Listed here are the elastic constant C44 and electron mean free path at 300 K of 8 crystals of space group P4/nmm that contain nitrogen, as obtained from PBEsol calculations run in the unnamed code.

| crystal | C44 (GPa) | electron mean free path at 300 K (nm) |
|---|---|---|
| TiMo2N | 100 | 5.7 |
| TiTa2N | 69 | 4.5 |
| TiV2N | 59 | 3.6 |
| HfNbN | 106 | 5.6 |
| ZrHfN2 | 127 | 5.9 |
| HfTiN2 | 138 | 3.4 |
| ZrVN | 127 | 9.0 |
| LaMgBN | 58 | 6.5 |

The elastic constant C44 ranges from 58 GPa for LaMgBN to 138 GPa for HfTiN2. Knowing the elastic constant C44 of a crystal in this table tells little about its electron mean free path at 300 K. The elastic constant C44 hardly differs between TiV2N (59 GPa) and LaMgBN (58 GPa), while the electron mean free path at 300 K does: 3.6 nm for TiV2N, 6.5 nm for LaMgBN. The 3 crystals that contain hafnium have a mean elastic constant C44 of 124 GPa. For the others, the mean is 83 GPa.